**Table of volume per atom, Poisson's ratio and lattice parameter c for crystals of space group P2_1 that contain oxygen**

This table gives the volume per atom, Poisson's ratio and lattice parameter c of 6 crystals of space group P2_1 that contain oxygen. All values were calculated with PBE using the unnamed code. The calculations used PBE, which usually gives slightly larger volumes than measurement and hence slightly lower densities. Some of the crystals considered here exist only on paper, and these calculations do not establish whether they can be made.

| crystal | volume per atom (Å³) | Poisson's ratio | c (Å) |
|---|---|---|---|
| SnCO4 | 11.942 | 0.256 | 7.0486 |
| ZrSiN2O | 16.081 | 0.300 | 6.0064 |
| HfSiN2O | 15.907 | 0.300 | 5.9680 |
| Zr2TeSO2 | 17.354 | 0.340 | 5.9579 |
| TiSiN2O | 14.383 | 0.307 | 5.6878 |
| SiGeN2O | 13.200 | 0.197 | 5.4285 |

Of the crystals in the table, Zr2TeSO2 has the highest Poisson's ratio (0.340) and SiGeN2O the lowest (0.197). As a rule, though with some exceptions, I find a higher Poisson's ratio for crystals whose volume per atom is larger. This does not hold for ZrSiN2O and TiSiN2O. Although the volume per atom of ZrSiN2O is larger (16.081 Å³ compared with 14.383 Å³), its Poisson's ratio of 0.300 is lower than the 0.307 of TiSiN2O.